Below are the density of states near the Fermi level, substitution energy and change in volume per atom of 10 silver-doped crystals. All values were calculated at the r2SCAN level with the unnamed code.

\begin{tabular}{lrrrrr}
\hline
crystal & crystal structure & defect & DOS within 0.4 eV of the Fermi level (states/eV per atom) & substitution energy (eV) & change in volume (\%) \\
\hline
Ti2Cu & I4/mmm & Ag-doped, cell of 27 atoms & 0.65 & 0.478 & 1.465 \\
ThGaIr & P-62m & Ag-doped, cell of 27 atoms & 0.57 & 1.839 & 1.171 \\
TiAlCu2 & Heusler & Ag-doped, cell of 32 atoms & 0.41 & 0.799 & 1.488 \\
Sr2AlGa3Au4 & C222 & Ag-doped, cell of 30 atoms & 0.41 & 1.074 & 0.158 \\
WN & WC type & Ag-doped, cell of 36 atoms & 0.38 & 0.357 & 1.495 \\
Al2Ir & P4/mmm & Ag-doped, cell of 24 atoms & 0.32 & 3.202 & 1.595 \\
WSi2 & I4/mmm & Ag-doped, cell of 27 atoms & 0.28 & 3.155 & 1.812 \\
LaCuO3 & R-3c & Ag-doped, cell of 40 atoms & 0.24 & 2.175 & 2.310 \\
CoNi4Si10 & Immm & Ag-doped, cell of 30 atoms & 0.23 & 3.941 & 4.005 \\
MoP2 & Cmc2\_1 & Ag-doped, cell of 36 atoms & 0.21 & 4.114 & 1.533 \\
\hline
\end{tabular}

At the upper end of the density of states near the Fermi level values is Ag-doped Ti2Cu with 0.65 states/eV per atom. At the lower end is Ag-doped MoP2 with 0.21 states/eV per atom. On the whole, the density of states near the Fermi level runs against the change in volume per atom: where the change in volume per atom is larger, the density of states near the Fermi level is usually lower. One departure from the trend: Ag-doped Ti2Cu has a larger change in volume per atom than Ag-doped Sr2AlGa3Au4 (1.465 % versus 0.158 %), while its density of states near the Fermi level is higher (0.65 states/eV per atom versus 0.41 states/eV per atom). Only neutral defects are considered here, and the energies assume exchange of atoms with the pure elements.